Below are 8 single layers. For each, the effective electron mass, effective hole mass and band gap were calculated. The calculations used rev-vdW-DF2 in Quantum ESPRESSO 7.5.

```json
[
  {"crystal": "GeH", "electron mass (mₑ)": 0.05, "hole mass (mₑ)": 0.10, "band gap (eV)": 1.072},
  {"crystal": "AlIn2Se3", "electron mass (mₑ)": 0.20, "hole mass (mₑ)": 2.95, "band gap (eV)": 1.845},
  {"crystal": "GeP", "electron mass (mₑ)": 0.27, "hole mass (mₑ)": 0.51, "band gap (eV)": 1.600},
  {"crystal": "WMo3O12", "electron mass (mₑ)": 0.30, "hole mass (mₑ)": 1.20, "band gap (eV)": 1.122},
  {"crystal": "InSiTe3", "electron mass (mₑ)": 0.34, "hole mass (mₑ)": 0.32, "band gap (eV)": 0.804},
  {"crystal": "LiSbO2", "electron mass (mₑ)": 0.34, "hole mass (mₑ)": 0.73, "band gap (eV)": 1.662},
  {"crystal": "HfPtSe2S2", "electron mass (mₑ)": 0.41, "hole mass (mₑ)": 0.32, "band gap (eV)": 0.519},
  {"crystal": "PtSnS4", "electron mass (mₑ)": 0.51, "hole mass (mₑ)": 0.48, "band gap (eV)": 1.169}
]
```

Crystals with a larger effective hole mass mostly have a larger band gap as well. WMo3O12 and GeP break the tendency. With 1.20 mₑ, the effective hole mass of WMo3O12 is larger than the 0.51 mₑ of GeP. Its band gap, 1.122 eV, is smaller than the 1.600 eV of GeP. The band gap is largest for AlIn2Se3 and smallest for HfPtSe2S2. The values are 1.845 eV and 0.519 eV.